# Shear modulus, maximum zone-centre phonon frequency without LO shift and formation energy for a set of crystals that contain nitrogen

The values in the table below are the shear modulus, maximum zone-centre phonon frequency without LO shift and formation energy of 10 crystals that contain nitrogen, calculated with PET-OMat-S using UPET.

| crystal | shear modulus (GPa) | max. phonon at Γ, no LO shift (cm⁻¹) | formation energy (eV/atom) |
|---|---|---|---|
| CdSnSbN (P3m1) | 16 | 532.81 | 0.3530 |
| AlGa6P4N3 (R3m) | 55 | 677.68 | −0.2844 |
| ScGa2In3N6 (Cm) | 62 | 618.24 | −0.3896 |
| GaIn2N3 (Pm) | 68 | 600.88 | −0.1023 |
| Zr2AlInN4 (Cmmm) | 74 | 534.02 | −0.9255 |
| ZrNb4VN6 (P3m1) | 89 | 550.52 | −1.0735 |
| Ti3CN (R-3) | 112 | 631.67 | −1.1192 |
| LuSc2N3 (P-3m1) | 143 | 624.65 | −1.9431 |
| TaRuN (P4/nmm) | 161 | 577.87 | −0.6433 |
| HfTaNb2N4 (Pmm2) | 161 | 646.53 | −1.2627 |

The shear modulus tends to move opposite to the formation energy, in the sense that crystals whose formation energy is higher mostly have a lower shear modulus. Not every pair fits, though. TaRuN has a formation energy of −0.6433 eV/atom and Ti3CN one of −1.1192 eV/atom, so TaRuN is the one with the higher formation energy, and still its shear modulus of 161 GPa is higher than the 112 GPa of Ti3CN. Of all the crystals in the table, CdSnSbN has the highest formation energy, at 0.3530 eV/atom, while LuSc2N3 has the lowest, at −1.9431 eV/atom. The 3 crystals that contain gallium have a mean formation energy of −0.2588 eV/atom, while the others average −0.9449 eV/atom. Calculations of this kind don't show whether all of these crystals can actually be made, and some of them exist only on paper.